Calculated mean nearest-neighbour distance and density of states near the Fermi level, crystals that contain gold

This entry records the mean nearest-neighbour distance and density of states near the Fermi level of 10 crystals that contain gold. The values came from r2SCAN+D3(BJ) calculations run in GPAW. Mean atomic mass was not a result of the runs. It was worked out from each formula.

| crystal | mean nearest-neighbour distance (Å) | DOS within 0.2 eV of the Fermi level (states/eV per atom) | mean atomic mass (u) |
|---|---|---|---|
| CaAuBi (half-Heusler) | 2.9748 | 0.1 | 149 |
| BaAu5 (P6/mmm) | 2.9200 | 0.4 | 187 |
| CaAuSb (half-Heusler) | 2.9150 | 0.0 | 120 |
| AuBr (rock salt) | 2.8631 | 0.3 | 138 |
| MgAu (CsCl type) | 2.8154 | 0.3 | 111 |
| Li2AuAs (Heusler) | 2.6666 | 0.3 | 71 |
| AuCl (I4/mmm) | 2.6517 | 0.3 | 116 |
| GaAuTeSe (R3m) | 2.5244 | 0.6 | 118 |
| GaAuS2 (P3m1) | 2.3791 | 0.5 | 83 |
| InAuO (Cmme) | 2.1345 | 0.1 | 109 |

In most cases, a crystal with a higher mean atomic mass also showed a larger mean nearest-neighbour distance. GaAuTeSe and MgAu were one exception. Although GaAuTeSe had the higher mean atomic mass (118 u, against 111 u for MgAu), its mean nearest-neighbour distance of 2.5244 Å was smaller than the 2.8154 Å of MgAu. The mean nearest-neighbour distance ranged from 2.1345 Å for InAuO up to 2.9748 Å for CaAuBi.